# Calculated gap between filled and empty levels, defect formation energy and maximum shift of a host atom of point defects in crystals that contain tin

For 7 point defects in crystals that contain tin, the gap between filled and empty levels, defect formation energy and maximum shift of a host atom are given in the following table. The values were obtained from calculations with PBE+D3(BJ) in VASP 6.6.1.

```json
[
  {"crystal": "ZrSnSe4", "crystal structure": "P-3m1", "defect": "Sn vacancy, cell of 23 atoms", "gap between filled and empty levels (eV)": 0.07, "defect formation energy (eV)": 3.1, "max. shift of a host atom (Å)": 1.50},
  {"crystal": "HfSnSeS3", "crystal structure": "P3m1", "defect": "Se interstitial, cell of 25 atoms", "gap between filled and empty levels (eV)": 0.00, "defect formation energy (eV)": 2.0, "max. shift of a host atom (Å)": 3.23},
  {"crystal": "SnS2", "crystal structure": "P6_3mc", "defect": "S vacancy (site 2 of 2), cell of 23 atoms", "gap between filled and empty levels (eV)": 0.54, "defect formation energy (eV)": 1.8, "max. shift of a host atom (Å)": 0.72},
  {"crystal": "ZnSnSe2", "crystal structure": "R3m", "defect": "Sn-on-Se antisite (next to 3 Sn), cell of 28 atoms", "gap between filled and empty levels (eV)": 0.00, "defect formation energy (eV)": 1.4, "max. shift of a host atom (Å)": 0.12},
  {"crystal": "PtSn3Se8", "crystal structure": "P2/m", "defect": "Pt interstitial, cell of 25 atoms", "gap between filled and empty levels (eV)": 0.10, "defect formation energy (eV)": 0.9, "max. shift of a host atom (Å)": 0.51},
  {"crystal": "SnSe2", "crystal structure": "P6_3mc", "defect": "H interstitial, −3% biaxial strain in the (0001) plane, cell of 25 atoms", "gap between filled and empty levels (eV)": 0.00, "defect formation energy (eV)": 0.6, "max. shift of a host atom (Å)": 0.39},
  {"crystal": "HfSnSe2S2", "crystal structure": "P2/m", "defect": "Sn interstitial, cell of 25 atoms", "gap between filled and empty levels (eV)": 0.00, "defect formation energy (eV)": -0.2, "max. shift of a host atom (Å)": 0.45}
]
```

In general, the defect formation energy tends to be higher where the maximum shift of a host atom is larger. This is a tendency, not a strict rule. An exception to this tendency is formed by the Sn interstitial in HfSnSe2S2 and the Sn-on-Se antisite in ZnSnSe2. The maximum shift of a host atom of the Sn interstitial in HfSnSe2S2 is larger (0.45 Å against 0.12 Å), yet its defect formation energy (-0.2 eV) is lower than that of the Sn-on-Se antisite in ZnSnSe2 (1.4 eV).

All defects considered here are neutral. Their energies refer to atoms exchanged with the pure elements.